The table below lists the density of states near the Fermi level and work function of 17 films with (001) faces, all calculated with PBEsol in VASP. The structures used here come from an earlier relaxation with PBE.

```
crystal         crystal structure                     film  DOS within 0.2 eV of the Fermi level (states/eV per atom)  work function (eV)
Pd2Pt(001)                 I4/mmm                    5.9 Å                                                       2.27               5.187
SrSi(001)                    Cmcm                    6.1 Å                                                       1.09               3.046
ZrTe(001)                    Pnma                    7.0 Å                                                       0.85               3.900
Sc3Zn2Ag4(001)                  –  14 Å, Zn at the surface                                                       0.75               4.543
TaAl12(001)                  Im-3                    3.8 Å                                                       0.73               4.288
LaSe(001)               rock salt                   12.2 Å                                                       0.68               2.585
RuO2(001)                  rutile                    6.2 Å                                                       0.61               4.615
In(001)                         –   7 Å, In at the surface                                                       0.56               4.166
WGe(001)                    P2_13                    5.0 Å                                                       0.55               4.588
NiBi2(001)                   C2/m                    5.5 Å                                                       0.51               4.081
CuAgSn(001)                I4/mmm                   19.2 Å                                                       0.33               4.439
AgAs2(001)                   Pnnm                    6.8 Å                                                       0.31               4.136
InAg2(001)                      –   7 Å, Ag at the surface                                                       0.31               4.064
Al2Cu2Pt(001)                C2/m                   17.8 Å                                                       0.31               3.856
Hf2TaC3(001)               I4/mmm                    6.9 Å                                                       0.26               3.477
ScSb(001)               rock salt                    8.8 Å                                                       0.20               4.228
ZrC(001)                rock salt                    9.4 Å                                                       0.18               4.045
```

For these crystals, the work function and the density of states near the Fermi level appear to vary independently of each other.